Here are work function, surface energy and density of states near the Fermi level for 10 films that contain titanium. The calculations used r2SCAN and were carried out in VASP 6.6.1.

```
crystal          crystal structure    film  work function (eV)  surface energy (J/m²)  DOS within 0.2 eV of the Fermi level (states/eV per atom)
Ti4CN3(11-20)                 R-3m   4.5 Å                 3.5                  3.339                                                       0.40
ZrTi2N3(001)                  Immm   4.6 Å                 3.4                  3.186                                                       0.49
HfTi2CN2(10-10)              P-3m1   5.4 Å                 4.1                  3.118                                                       0.46
TiAl5Ru6(010)                 Cmmm  12.7 Å                 4.7                  2.428                                                       0.82
Ti3Sn(10-10)              P6_3/mmc  10.1 Å                 4.3                  1.656                                                       1.35
Ti2AlO5(001)                  Cmcm   9.7 Å                 3.2                  1.616                                                       0.47
TiPtGe2(010)                Pmc2_1  12.9 Å                 4.8                  1.409                                                       0.57
Ti2TaBi(110)                P4/mmm   7.4 Å                 4.2                  1.310                                                       1.09
Ti5VN6(100)                   C2/m  12.6 Å                 2.9                  1.291                                                       0.44
TiGa3(111)              Cu3Au type   6.8 Å                 4.5                  0.675                                                       0.52
```

A higher density of states near the Fermi level tends to go with a larger work function. Compare Ti3Sn(10-10) with TiPtGe2(010). The density of states near the Fermi level of Ti3Sn(10-10), 1.35 states/eV per atom, is higher than the 0.57 states/eV per atom of TiPtGe2(010). The work function of Ti3Sn(10-10), 4.3 eV, is smaller than the 4.8 eV of TiPtGe2(010). This goes against the tendency. For the 4 crystals that contain nitrogen, the density of states near the Fermi level averages 0.45 states/eV per atom. For all others it averages 0.80 states/eV per atom. The density of states near the Fermi level ranges from 0.40 states/eV per atom for Ti4CN3(11-20) to 1.35 states/eV per atom for Ti3Sn(10-10).